Calculated product of resistivity and mean free path and Drude plasma energy of crystals with the fcc structure

The product of resistivity and mean free path and Drude plasma energy below were calculated for 12 crystals with the fcc structure with PBE, using FLEUR. Structures were relaxed beforehand with PBEsol.

```
crystal  resistivity × mean free path (×10⁻¹⁶ Ω m²)  Drude plasma energy (eV)
Ba                                           20.465                      2.88
Ca                                           11.875                      4.12
La                                            6.957                      6.09
Hf                                            5.949                      6.57
Li                                            9.417                      6.64
Zr                                            5.704                      6.87
Ni                                            3.985                      7.23
Pd                                            4.128                      7.44
Au                                            8.373                      8.96
Ag                                            8.325                      9.24
Rh                                            3.200                     10.25
Ir                                            3.680                     10.72
```

By and large, the crystals with the higher Drude plasma energy are those with the smaller product of resistivity and mean free path. Against this tendency, the Drude plasma energy of Au exceeds that of Hf (8.96 eV against 6.57 eV), while its product of resistivity and mean free path is larger: 8.373 ×10⁻¹⁶ Ω m² against 5.949 ×10⁻¹⁶ Ω m². The tendency also fails for Ag and Zr. Although the Drude plasma energy of Ag is higher (9.24 eV against 6.87 eV), its product of resistivity and mean free path is larger (8.325 ×10⁻¹⁶ Ω m² against 5.704 ×10⁻¹⁶ Ω m²). Product of resistivity and mean free path ranges from 3.200 ×10⁻¹⁶ Ω m² for Rh to 20.465 ×10⁻¹⁶ Ω m² for Ba.